Table of effective electron mass and minimum direct gap for crystals that contain mercury

The effective electron mass and minimum direct gap of 13 crystals that contain mercury are given below. These values come from calculations with PBE in GPAW. All crystal structures had been optimized with PBEsol before the calculations. The mean atomic mass is not a calculated result. It follows directly from the chemical formula.

```
crystal            electron mass (mₑ)  mean atomic mass (u)  minimum direct gap (eV)
Mg3HgO4 (Cm)                     0.29                 42.19                     0.72
Mg2ZnHgS4 (Cm)                   0.18                 55.35                     1.59
KYHg2Cl8 (Cm)                    0.85                 67.73                     2.28
BeHgS2 (R3m)                     0.16                 68.43                     0.97
MgCdHgS3 (P3m1)                  0.11                 72.25                     0.79
MgHgS2 (P-4m2)                   0.15                 72.25                     1.15
Mg3HgSe4 (Pm)                    0.15                 73.67                     1.32
ZnCd3HgS5 (Cm)                   0.11                 76.35                     0.85
Ga2HgSe4 (I-4)                   0.11                 93.70                     1.06
ZnCd3HgSe5 (Cm)                  0.04                 99.81                     0.32
Mg2ZnHgTe4 (Cm)                  0.10                103.12                     0.95
HgPb3SeS3 (Pm)                   0.39                124.67                     1.18
MgZnHg2Te4 (Pmm2)                0.04                125.16                     0.38
```

A tendency appears when we sort by the minimum direct gap. As the minimum direct gap becomes larger, the effective electron mass mostly becomes larger. An exception to the trend: Ga2HgSe4 has a larger minimum direct gap than Mg3HgO4 (1.06 eV against 0.72 eV), but a smaller effective electron mass (0.11 mₑ against 0.29 mₑ). Split the table into two groups. The 3 crystals that contain cadmium have a mean minimum direct gap of 0.65 eV. The others have a mean of 1.16 eV.

Calculations of this kind do not tell us whether all of these crystals can be made. Some of them exist only on paper.